# Calculated effective electron mass and minimum direct gap of crystals of space group Imm2

Calculations with r2SCAN in GPAW 26.7.0 provided the effective electron mass and minimum direct gap of 13 crystals of space group Imm2, which are listed in the table below.

```json
[
  {"crystal": "Mg2CdSe2S", "electron mass (mₑ)": 0.214, "minimum direct gap (eV)": 2.6},
  {"crystal": "SiGeO4", "electron mass (mₑ)": 0.589, "minimum direct gap (eV)": 5.0},
  {"crystal": "NaLaHf2O6", "electron mass (mₑ)": 0.964, "minimum direct gap (eV)": 4.7},
  {"crystal": "Zn3TeSeS", "electron mass (mₑ)": 0.144, "minimum direct gap (eV)": 1.6},
  {"crystal": "SnPb2Te2Se", "electron mass (mₑ)": 0.152, "minimum direct gap (eV)": 0.4},
  {"crystal": "Si3GeSn2", "electron mass (mₑ)": 0.180, "minimum direct gap (eV)": 0.8},
  {"crystal": "SrGe6N8", "electron mass (mₑ)": 0.891, "minimum direct gap (eV)": 3.7},
  {"crystal": "As3N5", "electron mass (mₑ)": 0.260, "minimum direct gap (eV)": 2.1},
  {"crystal": "SrSi6N8", "electron mass (mₑ)": 1.640, "minimum direct gap (eV)": 4.1},
  {"crystal": "SrSn6N8", "electron mass (mₑ)": 0.491, "minimum direct gap (eV)": 2.1},
  {"crystal": "B3Sb2As", "electron mass (mₑ)": 0.296, "minimum direct gap (eV)": 1.5},
  {"crystal": "AlGa4Sb5", "electron mass (mₑ)": 0.042, "minimum direct gap (eV)": 0.7},
  {"crystal": "Hf3Si3N8", "electron mass (mₑ)": 0.566, "minimum direct gap (eV)": 2.6}
]
```

The table shows a tendency for the effective electron mass to be larger in crystals whose minimum direct gap is larger. One counterexample is Mg2CdSe2S, whose minimum direct gap of 2.6 eV is larger than that of SrSn6N8 (2.1 eV). Its effective electron mass of 0.214 mₑ is nevertheless smaller than the 0.491 mₑ found for SrSn6N8. SiGeO4 and SrSi6N8 form a further exception: the larger minimum direct gap belongs to SiGeO4 (5.0 eV compared with 4.1 eV), yet its effective electron mass is smaller (0.589 mₑ compared with 1.640 mₑ). The 3 crystals that contain strontium have a mean effective electron mass of 1.007 mₑ, while the others average 0.341 mₑ. The largest effective electron mass in the table belongs to SrSi6N8 (1.640 mₑ), the smallest to AlGa4Sb5 (0.042 mₑ). In the series SrSi6N8 1.640 mₑ, SrGe6N8 0.891 mₑ, SrSn6N8 0.491 mₑ, one element is replaced by the next heavier member of its group, and the effective electron mass falls at each step.